**Ionisation energy and band gap across films that contain silicon**

Below are 6 films that contain silicon with their ionisation energy and band gap, calculated with rVV10 using VASP. The crystal structures were relaxed beforehand with PBEsol.

| crystal | crystal structure | film | ionisation energy (eV) | band gap (eV) |
|---|---|---|---|---|
| Ti2SiO3(11-20) | – | 8 Å, Si at the surface | 4.3 | 0.386 |
| SiGe5C6(10-10) | P31m | 9.5 Å | 4.7 | 0.411 |
| CdCu2SiTe4(100) | I-42m | 15.2 Å | 5.3 | 0.585 |
| SiGeSn(010) | Cm | 4.2 Å, H-capped | 5.0 | 1.788 |
| In2Si2O7(110) | C2/m | 15.6 Å | 7.4 | 2.251 |
| SiO2(110) | rutile | 14.8 Å | 8.0 | 3.789 |

The band gap mostly goes up with the ionisation energy. Compare CdCu2SiTe4(100) and SiGeSn(010). The ionisation energy is 5.3 eV for CdCu2SiTe4(100) and 5.0 eV for SiGeSn(010), so CdCu2SiTe4(100) has the higher ionisation energy. Still, its band gap of 0.585 eV is smaller than the 1.788 eV of SiGeSn(010). Crystals that contain oxygen (3 of them) average 6.6 eV in ionisation energy, against 5.0 eV for the remainder.